# Calculated values of effective electron mass, formation energy and mean nearest-neighbour distance for crystals that contain silicon

Calculations with r2SCAN, performed in VASP 6.6.1, yield the effective electron mass, formation energy and mean nearest-neighbour distance of the 14 crystals that contain silicon listed below.

```
crystal             electron mass (mₑ)  formation energy (eV/atom)  mean nearest-neighbour distance (Å)
TiSiO4 (P2)                       1.79                      −3.104                                 1.68
Ti3SiO8 (P3m1)                    1.31                      −3.162                                 1.72
TiSi3C4 (P3m1)                    0.92                      −0.283                                 1.90
SiGeSe2S2 (P1)                    0.80                      −0.494                                 2.20
HfSi2GeO8 (C222)                  0.60                      −2.705                                 1.81
LaYSi2O7 (C2/c)                   0.59                      −3.500                                 1.75
SiGeO4 (P-6m2)                    0.54                      −2.341                                 1.63
ZrHfSi2Se8 (C222)                 0.51                      −0.704                                 2.48
Na4MgZnSi2O8 (P1)                 0.44                      −2.549                                 1.83
SiC (wurtzite)                    0.35                      −0.357                                 1.88
Mg2SiGeSn2O10 (Cm)                0.34                      −2.241                                 1.89
In2SiGeO7 (C2/m)                  0.32                      −2.198                                 1.76
ZnCdSiGeO6 (Pc)                   0.27                      −1.906                                 1.88
Si5Ge7 (C2)                       0.18                       0.208                                 2.41
```

Of all crystals listed, Si5Ge7 has the highest formation energy (0.208 eV/atom) and LaYSi2O7 the lowest (−3.500 eV/atom). A larger mean nearest-neighbour distance goes, as a rule, with a higher formation energy. Of LaYSi2O7 and SiGeO4, it is LaYSi2O7 that has the larger mean nearest-neighbour distance (1.75 Å, against 1.63 Å for SiGeO4). Its formation energy, however, is lower: −3.500 eV/atom against −2.341 eV/atom. A further exception is ZrHfSi2Se8, whose mean nearest-neighbour distance of 2.48 Å is larger than the 1.90 Å of TiSi3C4, while its formation energy of −0.704 eV/atom is lower than that of TiSi3C4 (−0.283 eV/atom). The mean nearest-neighbour distance hardly distinguishes TiSi3C4 from Mg2SiGeSn2O10 (1.90 Å against 1.89 Å). The formation energy, however, is −0.283 eV/atom for TiSi3C4 and −2.241 eV/atom for Mg2SiGeSn2O10.